## Table of mean nearest-neighbour distance, density of states near the Fermi level and work function: films that contain tin

This page collects calculated values of mean nearest-neighbour distance, density of states near the Fermi level and work function for 14 films that contain tin. All calculations were carried out in the unnamed code with r2SCAN.

```
crystal,crystal structure,film,mean nearest-neighbour distance (Å),DOS within 0.2 eV of the Fermi level (states/eV per atom),work function (eV)
Th2Sn3Pb3(111),–,"11 Å, Sn at the surface",3.23,0.77,3.826
YSn3(111),Cu3Au type,5.4 Å,3.27,0.55,4.021
InSn(010),Cmme,9.3 Å,3.19,0.47,4.100
AuPdSnPb(11-20),–,"8 Å, Pb at the surface",2.73,0.57,4.136
AuSn2(100),Pbca,6.9 Å,2.72,0.38,4.145
Hf5Sn6Sb4(0001),–,"13 Å, Sb at the surface",2.95,0.63,4.183
InAuSn(0001),R-3m,15.3 Å,2.85,0.40,4.267
CuAuSn2(11-20),P312,7.3 Å,2.63,0.51,4.329
RuSn2(100),I4/mcm,12.7 Å,2.69,0.68,4.387
Cu3Sn(001),–,"10 Å, Sn at the surface",2.57,0.37,4.433
AuPdSn2(11-20),–,"8 Å, Sn at the surface",2.72,0.59,4.466
Cu2AgSn(100),–,"9 Å, Sn at the surface",2.65,0.29,4.530
Au9HgSn2(100),C2,8.7 Å,2.72,0.28,4.558
Cu2Ag2SnSb(001),–,"13 Å, Sb at the surface",2.71,0.34,4.789
```

The work functions range from 3.826 eV for Th2Sn3Pb3(111) to 4.789 eV for Cu2Ag2SnSb(001). A larger work function usually goes with a smaller mean nearest-neighbour distance in this table.

The trend does not hold for Au9HgSn2(100) and CuAuSn2(11-20). Although the work function of Au9HgSn2(100) is larger (4.558 eV compared with 4.329 eV), its mean nearest-neighbour distance of 2.72 Å is larger than the 2.63 Å of CuAuSn2(11-20). For the 4 entries that contain copper, the work function averages 4.520 eV. The corresponding mean for the other entries is 4.209 eV.